Table of distance to the site's neighbours, change in volume per atom and density of states near the Fermi level for tellurium-doped crystals

The data set covers 6 tellurium-doped crystals. For each of them the distance to the site's neighbours, change in volume per atom and density of states near the Fermi level were calculated in VASP 6.6.1 with rev-vdW-DF2, and the results are listed in the table.

```
crystal    crystal structure                      defect  mean distance to neighbours (Å)  change in volume (%)  DOS within 0.4 eV of the Fermi level (states/eV per atom)
NbW2SnS8               P-6m2  Te-doped, cell of 36 atoms                            2.799                   2.2                                                       0.26
TaWSe3S                 P3m1  Te-doped, cell of 24 atoms                            2.791                   3.1                                                       0.36
TaWSe4                 P-6m2  Te-doped, cell of 24 atoms                            2.779                   1.8                                                       0.37
MoPI                  P6_3mc  Te-doped, cell of 24 atoms                            2.749                  -0.1                                                       0.28
TaWSeS3                 P3m1  Te-doped, cell of 36 atoms                            2.728                   0.9                                                       0.35
NbW3Se6S2               P3m1  Te-doped, cell of 36 atoms                            2.721                   1.1                                                       0.27
```

The changes in volume per atom do not follow the densities of states near the Fermi level in any clear way across this set. Among the crystals listed, the highest density of states near the Fermi level belongs to Te-doped TaWSe4 (0.37 states/eV per atom) and the lowest density of states near the Fermi level to Te-doped NbW2SnS8 (0.26 states/eV per atom).